Work function, density of states near the Fermi level, mean nearest-neighbour distance and surface energy of films with (001) faces: Calculated Values

The table lists the work function, density of states near the Fermi level, mean nearest-neighbour distance and surface energy of 9 films with (001) faces, calculated with LDA in VASP.

\begin{tabular}{lrrrrrr}
\hline
crystal & crystal structure & film & work function (eV) & DOS within 0.2 eV of the Fermi level (states/eV per atom) & mean nearest-neighbour distance (Å) & surface energy (J/m²) \\
\hline
Co3Ni2Si10(001) & C2/m & 8.0 Å & 5.29 & 0.49 & 2.2736 & 2.162 \\
MnSi(001) & P2\_13 & 6.7 Å & 4.63 & 0.79 & 2.3033 & 2.774 \\
Be3Cu(001) & C2/m & 6.4 Å & 4.38 & 0.15 & 2.1342 & 2.427 \\
YAs(001) & rock salt & 17.5 Å & 4.37 & 0.11 & 2.8232 & 0.847 \\
ScZr2C3(001) & I4/mmm & 20.8 Å & 4.64 & 0.40 & 2.2859 & 2.011 \\
NiCu(001) & C2/m & 4.2 Å & 5.02 & 1.43 & 2.3864 & 2.372 \\
CoNiSi4(001) & C2/m & 6.4 Å & 5.18 & 0.41 & 2.2680 & 2.112 \\
Ru(001) & fcc & 13.1 Å & 5.26 & 1.30 & 2.5998 & 3.634 \\
GdN(001) & rock salt & 4.9 Å & 2.56 & 0.03 & 2.2262 & 1.033 \\
\hline
\end{tabular}

Of all entries, Ru(001) reaches the highest surface energy (3.634 J/m²) and YAs(001) the lowest (0.847 J/m²). In most pairs, the crystal with the higher surface energy also has the higher density of states near the Fermi level. Compare MnSi(001) with NiCu(001): the surface energy is 2.774 J/m² against 2.372 J/m², while the density of states near the Fermi level is 0.79 states/eV per atom against 1.43 states/eV per atom, so MnSi(001) has the lower density of states near the Fermi level despite the higher surface energy.